The following table gives the effective electron mass and minimum direct gap for 8 crystals that contain indium. These values come from optB88-vdW calculations carried out in SIESTA. Structural relaxation had been carried out with PBE before the present calculations. No calculation enters the mean atomic mass, which is fixed by the chemical formula.

| crystal | structure | electron mass (mₑ) | mean atomic mass (u) | minimum direct gap (eV) |
|---|---|---|---|---|
| AlGaInAs3 | Imm2 | 0.03 | 72.7 | 0.298 |
| AlIn4N5 | R-3m | 0.10 | 55.6 | 0.436 |
| In2Se3 | Cc | 0.12 | 93.3 | 0.538 |
| Al5In2BN8 | P3m1 | 0.31 | 30.5 | 1.073 |
| AlInP2 | P3m1 | 0.39 | 50.9 | 1.295 |
| Ga2InBN4 | Pm | 0.18 | 40.1 | 1.296 |
| Y2ScInN4 | Cm | 0.39 | 49.2 | 1.379 |
| Sc4InN5 | C2/m | 0.42 | 36.5 | 1.390 |

Where the effective electron mass is larger, the minimum direct gap is usually larger too. Compared with Ga2InBN4, Al5In2BN8 has a larger effective electron mass (0.31 mₑ against 0.18 mₑ) but a smaller minimum direct gap (1.073 eV against 1.296 eV), contrary to the trend. Sc4InN5 has the largest effective electron mass in the table, and AlGaInAs3 has the smallest effective electron mass.